### Calculated minimum direct gap and volume per atom for crystals that contain niobium

We calculated the minimum direct gap and volume per atom of 11 crystals that contain niobium. The method was optB88-vdW. The program was CP2K. The results are collected in the table below. The mean atomic mass was not computed by the program. It is simply worked out from the formula.

```json
[
  {"crystal": "LiNbO3", "structure": "R-3", "minimum direct gap (eV)": 3.8, "volume per atom (Å³)": 11.4, "mean atomic mass (u)": 30},
  {"crystal": "RbNbO3", "structure": "Amm2", "minimum direct gap (eV)": 3.0, "volume per atom (Å³)": 13.9, "mean atomic mass (u)": 45},
  {"crystal": "Li3NbS4", "structure": "P-43m", "minimum direct gap (eV)": 3.0, "volume per atom (Å³)": 26.9, "mean atomic mass (u)": 30},
  {"crystal": "Nb2O5", "structure": "Pmmn", "minimum direct gap (eV)": 2.8, "volume per atom (Å³)": 14.4, "mean atomic mass (u)": 38},
  {"crystal": "KNbO3", "structure": "Amm2", "minimum direct gap (eV)": 2.8, "volume per atom (Å³)": 13.2, "mean atomic mass (u)": 36},
  {"crystal": "Nb2O5", "structure": "P2/m", "minimum direct gap (eV)": 2.4, "volume per atom (Å³)": 14.2, "mean atomic mass (u)": 38},
  {"crystal": "NbSbCl8", "structure": "Cmmm", "minimum direct gap (eV)": 1.1, "volume per atom (Å³)": 27.1, "mean atomic mass (u)": 50},
  {"crystal": "Nb2Pd3Se8", "structure": "Pbam", "minimum direct gap (eV)": 0.6, "volume per atom (Å³)": 23.4, "mean atomic mass (u)": 87},
  {"crystal": "NbAlTe4", "structure": "I222", "minimum direct gap (eV)": 0.6, "volume per atom (Å³)": 36.6, "mean atomic mass (u)": 105},
  {"crystal": "NbAlC2", "structure": "P6_3mc", "minimum direct gap (eV)": 0.5, "volume per atom (Å³)": 13.3, "mean atomic mass (u)": 36},
  {"crystal": "Nb2Pd3Te8", "structure": "Pbam", "minimum direct gap (eV)": 0.3, "volume per atom (Å³)": 28.6, "mean atomic mass (u)": 117}
]
```

Which crystal has the largest minimum direct gap? The answer is LiNbO3, with 3.8 eV. The smallest minimum direct gap is found for Nb2Pd3Te8, with 0.3 eV. A pattern appears when we sort by mean atomic mass. As the mean atomic mass becomes higher, the minimum direct gap mostly becomes smaller. Some crystals may break the pattern. Not every crystal follows this trend. Compare RbNbO3 with NbAlC2. RbNbO3 has the higher mean atomic mass of the two, 45 u against 36 u. Yet its minimum direct gap is larger, 3.0 eV against 0.5 eV. Take the 5 crystals that contain oxygen. Their minimum direct gap averages 3.0 eV. The other crystals average 1.0 eV.